Crystals of the CsCl type: lattice parameter a and density

For 11 crystals of the CsCl type, the lattice parameter a and density were calculated with PBE, using VASP, and the results are collected in the following table. Unlike the other columns, the mean atomic mass is not calculated but taken from the formula.

```
crystal,a (Å),mean atomic mass (u),density (g/cm³)
CaPd,3.5384,73.25,5.49
MgRe,3.1812,105.26,10.86
CaF,3.3729,29.54,2.56
YRh,3.4322,95.91,7.88
TmO,2.9091,92.46,12.47
FeCo,2.8492,57.39,8.30
CsHf,4.1681,155.70,7.14
HfMo,3.3220,137.22,12.43
RbSi,4.0805,56.78,2.77
ScPt,3.3051,120.02,11.04
CdAg,3.3908,110.14,9.38
```

The lattice parameter a ranges from 2.8492 Å for FeCo to 4.1681 Å for CsHf. A tendency can be seen in the table: a higher density mostly comes with a smaller lattice parameter a. Not every pair follows this pattern. For HfMo the density is 12.43 g/cm³ and for FeCo it is 8.30 g/cm³, so HfMo has the higher density, yet the lattice parameter a of HfMo, 3.3220 Å, is larger than the 2.8492 Å of FeCo. The tendency is also not followed by CsHf and CaF. In this pair it is CsHf that has the higher density, at 7.14 g/cm³ compared with 2.56 g/cm³ for CaF. Its lattice parameter a, however, is larger, amounting to 4.1681 Å as against 3.3729 Å.

Volumes calculated with PBE are usually slightly larger than measured ones, so the densities come out slightly too low.